**Calculated Debye temperature, longitudinal speed of sound and volume per atom for crystals that contain magnesium**

None of the values in this table are measured. The Debye temperature, longitudinal speed of sound and volume per atom of these 17 crystals that contain magnesium come from PET-MAD-S 1.6 calculations carried out in UPET 0.3.1.

\begin{tabular}{lrrrr}
\hline
crystal & structure & elastic Debye temperature (K) & longitudinal speed of sound (km/s) & volume per atom (Å³) \\
\hline
K6MgTe4 & P6\_3mc & 150 & 2.94 & 40.2 \\
MgCd3 & Cu3Au type & 162 & 3.07 & 21.1 \\
MgPb3Te2Se2 & R3m & 180 & 3.11 & 30.0 \\
MgIn2As & Cm & 177 & 3.32 & 24.9 \\
MgPb3Se4 & R-3m & 201 & 3.38 & 27.2 \\
MgZn3HgTe5 & R3m & 193 & 3.44 & 30.9 \\
MgCdHg2S4 & Pmm2 & 187 & 3.71 & 25.0 \\
Mg6Te5Se & Cm & 204 & 3.89 & 32.4 \\
Mg2Zn2TeSe3 & P3m1 & 243 & 4.17 & 26.1 \\
MgPd & R-3m & 249 & 4.20 & 16.3 \\
YMg2 & P6/mmm & 311 & 4.74 & 26.5 \\
MgSiAs2 & Pna2\_1 & 341 & 5.35 & 23.6 \\
CaLiMg2 & P4/mmm & 354 & 5.40 & 25.9 \\
Na2Mg2CS & P4mm & 451 & 6.20 & 18.2 \\
Mg6AlB3S12 & Pm & 434 & 6.39 & 19.0 \\
Mg4SiGe & P4/mmm & 509 & 6.87 & 21.3 \\
Mg4V2O9 & P-3c1 & 694 & 8.30 & 9.9 \\
\hline
\end{tabular}

Of all the crystals listed, Mg4V2O9 has the highest longitudinal speed of sound (8.30 km/s) and K6MgTe4 the lowest (2.94 km/s). A higher Debye temperature usually goes with a higher longitudinal speed of sound in this table. This is a tendency, and it has exceptions. The tendency does not hold everywhere. Take MgPb3Se4 and MgCdHg2S4: MgPb3Se4 has the higher Debye temperature, 201 K against 187 K, but its longitudinal speed of sound of 3.38 km/s is lower than the 3.71 km/s of MgCdHg2S4. Among the crystals that contain tellurium, of which there are 5, the longitudinal speed of sound averages 3.51 km/s. The rest of the table averages 5.08 km/s.